Band gaps for a set of crystals of space group Pm

Here we collect calculated band gaps for 7 crystals of space group Pm. The calculations used PBEsol and were run in ABINIT 10.8.3. The mean atomic mass in the table is not a result of the calculations. It follows directly from the formula.

```
crystal	band gap (eV)	mean atomic mass (u)
YAlGa2As4	0.2	69.4
Sc2Ga3InN6	0.4	41.5
Y2GaInN4	0.6	52.3
YAlGa2P4	0.8	47.4
YAlGa2N4	1.3	38.9
Al3InO6	2.0	29.2
HfSi2N4	2.4	41.5
```

Crystals with a higher mean atomic mass mostly have a smaller band gap, though this is a tendency and not a strict rule. YAlGa2P4 and Sc2Ga3InN6 go against this trend. YAlGa2P4 has the higher mean atomic mass of the two (47.4 u against 41.5 u), yet its band gap (0.8 eV) is larger than that of Sc2Ga3InN6 (0.4 eV). The band gap ranges from 0.2 eV for YAlGa2As4 to 2.4 eV for HfSi2N4.